# Calculated minimum direct gap, mean nearest-neighbour distance and density of crystals that contain hafnium

For this part of the work we calculated the minimum direct gap, mean nearest-neighbour distance and density of 9 crystals that contain hafnium, using LDA as implemented in VASP 6.6.1, and the results are collected in the table below. The column for mean atomic mass is derived from the formulas alone and required no calculation.

```
crystal,structure,minimum direct gap (eV),mean nearest-neighbour distance (Å),mean atomic mass (u),density (g/cm³)
Ba2HfSi2O8,P4bm,4.4,1.8158,49,5.58
SrCaHf2O6,Imm2,4.1,2.1126,58,7.58
CaHfAl2O6,R32,4.0,1.9119,37,6.46
BaHf2PbO6,P4/mmm,3.7,2.2151,80,9.60
HfSi2N4,Pm,2.5,1.7685,42,5.75
CaLiHfNbO6,F-43m,2.5,2.1281,41,5.50
HfSi3O8,P2/m,1.7,1.8034,33,6.16
Hf2GeN4,I-42d,1.5,1.9217,69,9.38
SrHf2ZnO6,P4/mmm,0.5,2.1779,61,7.66
```

The density ranges from 5.50 g/cm³ for CaLiHfNbO6 up to 9.60 g/cm³ for BaHf2PbO6. As the mean atomic mass becomes higher, the density generally becomes higher as well, though a few crystals may depart from this pattern. This tendency does not hold everywhere. Ba2HfSi2O8 has a higher mean atomic mass than CaHfAl2O6 (49 u against 37 u), yet its density of 5.58 g/cm³ is lower than the 6.46 g/cm³ of CaHfAl2O6. That Ba2HfSi2O8 is less dense than CaHfAl2O6 even though its atoms are heavier follows from the volume per atom, 14.597 Å³ for Ba2HfSi2O8 against 9.470 Å³ for CaHfAl2O6. With density given by mass over volume per atom, the larger volume of Ba2HfSi2O8 settles the comparison. CaLiHfNbO6 and HfSi3O8 form a further exception: CaLiHfNbO6 has the higher mean atomic mass of the two (41 u against 33 u), yet its density of 5.50 g/cm³ is lower than the 6.16 g/cm³ of HfSi3O8. Density is the mean atomic mass divided by the volume per atom, so CaLiHfNbO6 can have heavier atoms than HfSi3O8 and still be less dense if they occupy enough space. This is the case here, with a volume per atom of 12.508 Å³ for CaLiHfNbO6 compared with 8.771 Å³ for HfSi3O8. With LDA, the calculated volumes are generally a little below the measured values, so the densities are somewhat overestimated.